Using MACE-MPA-0 in MACE, we calculated the Young's modulus and volume per atom of 14 crystals that contain zinc, and the results are listed below.

| crystal | Young's modulus (GPa) | volume per atom (Å³) |
|---|---|---|
| Mg4Zn3O7 (R-3m) | 205.1 | 9.9 |
| ZnSiN2 (P-6m2) | 198.6 | 10.5 |
| Hf2ZnHgO6 (R32) | 198.0 | 12.7 |
| Ti3TaZn2Si2 (Fmm2) | 161.0 | 15.0 |
| MgZnO2 (Pmc2_1) | 116.5 | 12.2 |
| Mg2ZnCd5O8 (Cm) | 72.5 | 15.1 |
| CaZn2O3 (I-4m2) | 71.2 | 14.1 |
| Li4ZnAg2Si (R3m) | 65.5 | 15.2 |
| Zn3Cd3SeS5 (P3m1) | 52.9 | 23.7 |
| ZnBePb2As4 (I-42m) | 52.9 | 25.5 |
| MgZnCd2S4 (P3m1) | 48.3 | 23.9 |
| Mg2Zn3CdTe6 (P3m1) | 42.1 | 32.6 |
| ZnCd4Te5 (Imm2) | 35.2 | 35.3 |
| CsZn2 (cubic Laves) | 13.9 | 31.0 |

At the top end of the volume per atom range sits ZnCd4Te5 with 35.3 Å³, and at the bottom end sits Mg4Zn3O7 with 9.9 Å³. In most cases, the crystals with a higher Young's modulus show a smaller volume per atom.

Exceptions exist. Take Hf2ZnHgO6: its Young's modulus, 198.0 GPa, is higher than that of MgZnO2, 116.5 GPa. Yet its volume per atom, 12.7 Å³, is larger than that of MgZnO2, 12.2 Å³. Splitting the table, the 5 entries that contain oxygen come out at a mean volume per atom of 12.8 Å³, compared with 23.6 Å³ for the remainder.